For 12 crystals that contain arsenic I ran PBEsol+D3(BJ) calculations in GPAW. The table gives the resulting minimum direct gaps. Structural relaxation was done separately, with PBEsol. I took the mean atomic mass from the formula, not from the calculations.

```
crystal       structure  minimum direct gap (eV)  mean atomic mass (u)
LiBeAs           P4/nmm                     1.43                 30.29
Na6AsPSe4S4          P1                     0.97                 43.00
AlGaAsP            Pmm2                     1.34                 50.65
Al2GaAs2P          P3m1                     1.37                 50.75
Al2Ga2As3P           Pm                     1.30                 56.14
Ga3AsP2            P3m1                     1.24                 57.67
Ga2AsP             P3m1                     0.88                 61.34
AlGaIn2As2P2       Pmm2                     0.67                 67.27
Al2Ga2SbAs3          Pm                     0.60                 67.49
Al2InSb2As         P3m1                     0.23                 81.20
BaCaAsI            Pmm2                     0.94                 94.81
Ba4As2O          I4/mmm                     0.56                102.17
```

The minimum direct gap is largest for LiBeAs, with 1.43 eV, and smallest for Al2InSb2As, with 0.23 eV. A higher mean atomic mass tends to go with a smaller minimum direct gap, though not in every case. Compare Al2GaAs2P and Na6AsPSe4S4. The mean atomic mass of Al2GaAs2P is higher (50.75 u against 43.00 u), but its minimum direct gap, 1.37 eV, is larger than that of Na6AsPSe4S4, 0.97 eV. 7 crystals contain phosphorus. Their minimum direct gap averages 1.11 eV, against 0.75 eV for the remaining ones.